# Band gaps of crystals that contain oxygen

This table covers 9 crystals that contain oxygen. Listed are band gaps, calculated at the PBE level with GPAW. Before the calculations, each structure was relaxed with r2SCAN. The mean atomic mass needs no calculation. It is fixed by the formula.

```
crystal     structure  mean atomic mass (u)  band gap (eV)
NaAs3H2O9         P-1                  26.3           3.12
BSbO4          P3_121                  32.8           2.58
Na3SbO4         P-43n                  31.8           2.46
HfTiSi2O8        Pmmm                  34.2           1.58
Tl3AsO3           R3m                 105.2           1.20
YNbPb2O6       P4/mmm                  69.2           1.15
BaSrHfNbO6      F-43m                  59.2           0.00
CsO2           I4/mmm                  55.0           0.00
Ti2NbWO8           Pm                  41.7           0.00
```

Mean atomic mass generally runs against band gap: crystals whose band gap is larger mostly have a lower mean atomic mass. Compare Tl3AsO3 and CsO2: Tl3AsO3 has the larger band gap (1.20 eV, 0.00 eV), yet its mean atomic mass of 105.2 u is higher than that of CsO2, 55.0 u. The 3 crystals that contain niobium have a mean band gap of 0.38 eV. The others average 1.82 eV.

Some of these crystals exist only on paper. Calculations of this kind cannot show whether all of them can be made.